For 12 crystals that contain ruthenium, the maximum atomic spin moments were calculated with PBEsol using FLEUR, and the results are collected in the following table. Before these calculations, the structures were relaxed with a different method, r2SCAN. Unlike the other columns, the mean atomic mass does not come from the calculations. It is fixed by the formula of each crystal.

\begin{tabular}{lrr}
\hline
crystal & mean atomic mass (u) & max. spin moment of an atom (μB) \\
\hline
TiTaCoRu (P4mm) & 97.2 & 1.24 \\
CoRu7 (P-6m2) & 95.8 & 1.24 \\
Hf2Ru3N5 (I4/mmm) & 73.0 & 0.90 \\
FeCoRuGe (P3m1) & 72.1 & 2.91 \\
FeCoRuGe (F-43m) & 72.1 & 2.87 \\
ZrRu6Si6 (P6/mmm) & 66.6 & 0.00 \\
AlCoRu (half-Heusler) & 62.3 & 1.64 \\
Fe7Ru (Fm-3m) & 61.5 & 2.78 \\
Sr2HfRuO6 (C2/m) & 55.1 & 1.25 \\
Sr2RuSnO6 (I4/m) & 49.1 & 1.22 \\
SrRuO3 (cubic perovskite) & 47.3 & 0.89 \\
SrRuO3 (I4/mcm) & 47.3 & 1.03 \\
\hline
\end{tabular}

The maximum atomic spin moment and the mean atomic mass do not appear to be related in any consistent way for these crystals. Among all entries, the largest maximum atomic spin moment is found for FeCoRuGe (P3m1) and the smallest maximum atomic spin moment for ZrRu6Si6, with values of 2.91 μB and 0.00 μB respectively. Some of these crystals exist only on paper, and calculations of this kind do not reveal whether they can be made.